# Band gap on the k-point mesh, volume per atom and maximum atomic spin moment for a set of crystals that contain oxygen

This table holds calculated band gap on the k-point mesh, volume per atom and maximum atomic spin moment for 14 crystals that contain oxygen. The calculations used PBE+U and were run in VASP. Zero stands for any gap under 0.1 eV. The mean atomic mass needs no calculation. It is fixed by the formula.

```
crystal      structure  gap on the k-point mesh (eV)  volume per atom (Å³)  mean atomic mass (u)  max. spin moment of an atom (μB)
Nb2Mn2Co2O9         P1                          1.99                  11.7                 37.17                               4.6
Li3Mn3AgO6          P1                          0.72                  11.7                 29.96                               4.5
Lu2MnPtO6       P2_1/c                          1.64                  11.8                 69.60                               4.5
BaMn3O6           C2/m                          0.00                  12.3                 39.81                               3.9
KMnCrO4           Pnma                          0.00                  12.0                 30.00                               3.6
LiMnNiO4          Imma                          0.18                  10.0                 26.37                               3.1
CrRh2BiO6           R3                          0.61                  12.0                 56.28                               3.0
VCrBeO4         P2_1/c                          2.13                   9.7                 25.14                               2.9
Co11CuO16         P2/m                          0.00                   9.7                 34.56                               2.7
K2Ti4Cr2O13       C2/m                          0.00                  12.8                 27.70                               2.4
Rb2V2In2O7       P-31m                          0.94                  14.8                 47.27                               1.9
SrV2Al2O7           P1                          2.01                  14.3                 29.62                               1.9
La2VCdO6        P2_1/c                          1.68                  13.7                 53.72                               1.0
KVW2O9            Cmmm                          0.50                  14.0                 46.29                               0.0
```

Splitting the table, the 3 crystals that contain potassium average 0.17 eV in band gap on the k-point mesh. The others average 1.08 eV. In this table the maximum atomic spin moment and the band gap on the k-point mesh show no clear relation.